## Results for crystals of space group I-4m2: band gaps

For 10 crystals of space group I-4m2, I calculated the band gaps with r2SCAN, using VASP. The values are collected below. Structural relaxation was carried out separately, with PBEsol, prior to these calculations. Unlike the other columns, the mean atomic mass is taken from the formula rather than from any calculation.

```
crystal,band gap (eV),mean atomic mass (u)
ZrGeO4,3.64,38
Al3As2N,0.70,41
LaTaSi2O8,3.49,42
Si2Ge,0.74,43
LiNb2InN4,0.00,45
B3Sb2P,0.38,51
Al2InSb5N8,0.00,56
GdCoAgB2,0.00,69
ZrVIrSi2,0.00,78
Zn3Hg2Te5,0.68,124
```

The mean atomic mass and the band gap broadly move in opposite directions. Crystals with a higher mean atomic mass mostly have a smaller band gap. Compare Zn3Hg2Te5 with LiNb2InN4. The mean atomic mass is 124 u for Zn3Hg2Te5 and 45 u for LiNb2InN4, so it is higher for Zn3Hg2Te5, yet the band gap of Zn3Hg2Te5, 0.68 eV, is larger than the 0.00 eV of LiNb2InN4. It should be kept in mind that such calculations do not show whether every one of these crystals can be made. Some are known only as hypothetical structures.